# The surface energy, net spin moment per atom and mean nearest-neighbour distance of films with (110) faces from calculation

The table lists the surface energy, net spin moment per atom and mean nearest-neighbour distance of 6 films with (110) faces, calculated with PBEsol in Quantum ESPRESSO.

| crystal | crystal structure | film | surface energy (J/m²) | net moment per atom (μB) | mean nearest-neighbour distance (Å) |
|---|---|---|---|---|---|
| Fe2RuPb(110) | Heusler | 4.3 Å | 0.83 | 1.520 | 2.5278 |
| TiAu2(110) | I4/mmm | 9.7 Å | 1.42 | 0.000 | 2.7448 |
| FeRh(110) | CsCl type | 12.6 Å | 2.24 | 2.127 | 2.5387 |
| Fe2CoNi(110) | P4/mmm | 6.1 Å | 2.31 | 2.033 | 2.3775 |
| MnCo(110) | CsCl type | 9.9 Å | 2.79 | 1.999 | 2.3770 |
| FeCoB(110) | Fmmm | 7.1 Å | 2.98 | 1.054 | 2.0230 |

Crystals with a larger mean nearest-neighbour distance tend to have a lower surface energy. One departure from this trend concerns TiAu2(110) and Fe2RuPb(110). Although the mean nearest-neighbour distance of TiAu2(110) is larger (2.7448 Å versus 2.5278 Å), its surface energy is higher (1.42 J/m² versus 0.83 J/m²). The lowest surface energy, 0.83 J/m², belongs to Fe2RuPb(110), and the highest, 2.98 J/m², to FeCoB(110).